12 crystals that contain boron listed. Their density and volume per atom were calculated with PET-OMAD-S, run in UPET. Not computed: mean atomic mass. It is fixed by the formula.

```
crystal,structure,density (g/cm³),volume per atom (Å³),mean atomic mass (u)
AlB3Sb4,P-43m,5.52,20.531,68.3
Al2BP3,Imm2,2.55,17.137,26.3
Hf4Mo2BN,P-3m1,12.36,15.631,116.3
Re3B,Cmcm,19.35,12.215,142.4
AlIn3B2N6,P31m,5.92,11.153,39.8
Sc3In2BN6,P3m1,5.96,10.668,38.3
Al7BN8,P3m1,3.26,9.934,19.5
Al7BN8,Cm,3.27,9.888,19.5
Al2BAsN4,Cm,4.30,9.440,24.5
Al3Ga2B3N8,Pm,4.28,8.839,22.8
AlBN2,Pca2_1,3.50,7.809,16.5
B3PC6N2,P1,3.43,6.603,13.6
```

- Mean atomic mass and density tend to rise together here. There are exceptions.
- Not all pairs follow. For Al2BP3, mean atomic mass is 26.3 u and density is 2.55 g/cm³. For AlBN2, mean atomic mass is 16.5 u and density is 3.50 g/cm³. So the higher mean atomic mass comes with the lower density here.
- The atoms of Al2BP3 are heavier than those of AlBN2, yet Al2BP3 is less dense. They take up more room: 17.137 Å³ per atom against 7.809 Å³. Density is mean atomic mass over volume per atom, so this explains it.
- For density, Re3B is at the top with 19.35 g/cm³ and Al2BP3 at the bottom with 2.55 g/cm³.
- Of these crystals, 8 contain aluminium. Their densities average 4.08 g/cm³, against 10.28 g/cm³ for the others.